This table gives calculated values of the degree of spin polarisation near the Fermi level and net spin moment per atom for 12 crystals that contain oxygen. The calculations were carried out with WC in FLEUR MaX-R8.1. The atomic positions and cell shapes were optimized in advance with another method, PBEsol.

| crystal | structure | degree of spin polarisation (%) | net moment per atom (μB) |
|---|---|---|---|
| TiFeO3 | R-3 | 100.0 | 0.800 |
| LiNiO2 | R-3m | 100.0 | 0.250 |
| TiFeO3 | R3c | 99.9 | 0.800 |
| Fe2O3 | R-3c | 99.7 | 0.400 |
| TiTaO4 | R-3m | 90.0 | 0.160 |
| TaVO4 | Cmmm | 88.3 | 0.325 |
| AlRuBi2O6 | R-3 | 85.8 | 0.095 |
| NbVO4 | Cmmm | 82.8 | 0.306 |
| VO2 | P4_2/mnm | 82.6 | 0.325 |
| NiPtO2 | R-3m | 69.1 | 0.262 |
| La2VCuO6 | P4/mmm | 54.1 | 0.079 |
| MnO | rock salt | 30.1 | 2.258 |

The largest net spin moment per atom in the table belongs to MnO (2.258 μB), while La2VCuO6 has the smallest (0.079 μB). The net spin moment per atom does not follow the degree of spin polarisation near the Fermi level in any evident way here.